This table gives formation energy and density for 9 crystals that contain nickel. Calculations done in VASP 6.6.1 at the N12 level.

```json
[
  {"crystal": "Sc3Al3Ga2Ni", "structure": "P-62m", "formation energy (eV/atom)": -0.747, "density (g/cm³)": 4.585},
  {"crystal": "SrNiGe3", "structure": "I4mm", "formation energy (eV/atom)": -0.494, "density (g/cm³)": 6.614},
  {"crystal": "Co3NiSi3Ge", "structure": "R3", "formation energy (eV/atom)": -0.729, "density (g/cm³)": 7.304},
  {"crystal": "Ni3CuSn2", "structure": "P6/mmm", "formation energy (eV/atom)": -0.125, "density (g/cm³)": 8.402},
  {"crystal": "InNi3Sn2", "structure": "P6/mmm", "formation energy (eV/atom)": -0.374, "density (g/cm³)": 8.741},
  {"crystal": "Ni3Sn2Sb", "structure": "P6/mmm", "formation energy (eV/atom)": -0.356, "density (g/cm³)": 8.883},
  {"crystal": "InNiCuPd", "structure": "Pmmm", "formation energy (eV/atom)": -0.273, "density (g/cm³)": 10.111},
  {"crystal": "NiCuPdSn", "structure": "Pmmm", "formation energy (eV/atom)": -0.351, "density (g/cm³)": 10.209},
  {"crystal": "NiCuPdSb", "structure": "Pmmm", "formation energy (eV/atom)": -0.288, "density (g/cm³)": 10.263}
]
```

For density, NiCuPdSb is at the top with 10.263 g/cm³ and Sc3Al3Ga2Ni at the bottom with 4.585 g/cm³. Crystals with a higher density mostly have a higher formation energy too. Not without exceptions. One case that does not fit: NiCuPdSn against Ni3CuSn2. The density of NiCuPdSn is higher (10.209 g/cm³ against 8.402 g/cm³). Its formation energy is lower (−0.351 eV/atom against −0.125 eV/atom). 3 crystals contain palladium. Their mean density is 10.194 g/cm³. The others average 7.421 g/cm³.